**Net spin moments per atom calculated for crystals of space group Pmm2 that contain nickel**

Calculations with LAK in VASP give the net spin moments per atom of the 12 crystals of space group Pmm2 that contain nickel listed in the table below. The geometry of each crystal comes from an earlier relaxation with PBEsol, which is a different method from the one used here. The mean atomic mass in the table is not a result of the calculations. It follows directly from the formula.

<table>
<tr><th>crystal</th><th>mean atomic mass (u)</th><th>net moment per atom (μB)</th></tr>
<tr><td>Co3Ni2Pt3</td><td>110</td><td>1.12</td></tr>
<tr><td>MnFeNi3Pt3</td><td>109</td><td>1.34</td></tr>
<tr><td>FeNi2Pt</td><td>92</td><td>1.33</td></tr>
<tr><td>MnFe2Ni6Pt3</td><td>92</td><td>1.35</td></tr>
<tr><td>Fe2Ni4PdPt</td><td>81</td><td>1.30</td></tr>
<tr><td>Co3Ni2Pd3</td><td>77</td><td>1.06</td></tr>
<tr><td>MnFeNi3Pd3</td><td>76</td><td>1.30</td></tr>
<tr><td>Co3Ni2Ru3</td><td>75</td><td>1.39</td></tr>
<tr><td>FeNi2Pd</td><td>70</td><td>1.28</td></tr>
<tr><td>MnCoNi5Pd</td><td>64</td><td>1.21</td></tr>
<tr><td>Co3Ni2Cu3</td><td>61</td><td>0.88</td></tr>
<tr><td>MnCoNi2</td><td>58</td><td>1.68</td></tr>
</table>

In this set of crystals, knowing the net spin moment per atom tells us little about the mean atomic mass. The two show no clear connection. Taking the 5 crystals that contain manganese on their own, we find a mean net spin moment per atom of 1.38 μB. For the remaining crystals the mean is 1.19 μB.